# Volume per atom, maximum atomic spin moment and formation energy in crystals of space group P6_3/mmc

For 12 crystals of space group P6_3/mmc, volume per atom, maximum atomic spin moment and formation energy were calculated with PBE+U, using VASP. The table gives the results. No calculation went into the mean atomic mass. It is taken from the formula.

\begin{tabular}{lrrrr}
\hline
crystal & volume per atom (Å³) & max. spin moment of an atom (μB) & mean atomic mass (u) & formation energy (eV/atom) \\
\hline
Ba3VIr2O9 & 13.59 & 0.39 & 66.1 & -2.32 \\
Ba3CoSb2O9 & 14.82 & 2.74 & 57.2 & -2.46 \\
Sr3Cr2WO9 & 12.91 & 2.85 & 46.3 & -2.79 \\
BaSrMn2O6 & 12.69 & 3.02 & 43.1 & -2.50 \\
Cr2Cd4O7 & 14.37 & 3.11 & 51.2 & -1.58 \\
InFeCo2O5 & 12.36 & 4.30 & 40.9 & -1.59 \\
EuPt4Sn4 & 22.64 & 6.71 & 156.3 & -0.53 \\
EuZn3Si3 & 21.05 & 6.72 & 61.8 & 0.09 \\
Eu2RuGe3 & 23.25 & 6.73 & 103.8 & -0.41 \\
Gd2NiAsP & 20.79 & 6.90 & 95.8 & -1.25 \\
GdCrGe3 & 18.42 & 6.94 & 85.4 & -0.35 \\
Gd9W3MoP & 25.69 & 7.10 & 149.5 & 0.02 \\
\hline
\end{tabular}

As a rule, where the formation energy is higher, the maximum atomic spin moment is larger too. Ba3VIr2O9 and Sr3Cr2WO9 go against this. Ba3VIr2O9 has the higher formation energy (-2.32 eV/atom against -2.79 eV/atom), yet its maximum atomic spin moment is smaller: 0.39 μB against 2.85 μB. 7.10 μB for Gd9W3MoP is the largest maximum atomic spin moment listed. The smallest is 0.39 μB, for Ba3VIr2O9. These results say nothing about whether each crystal can be made. A few exist only on paper.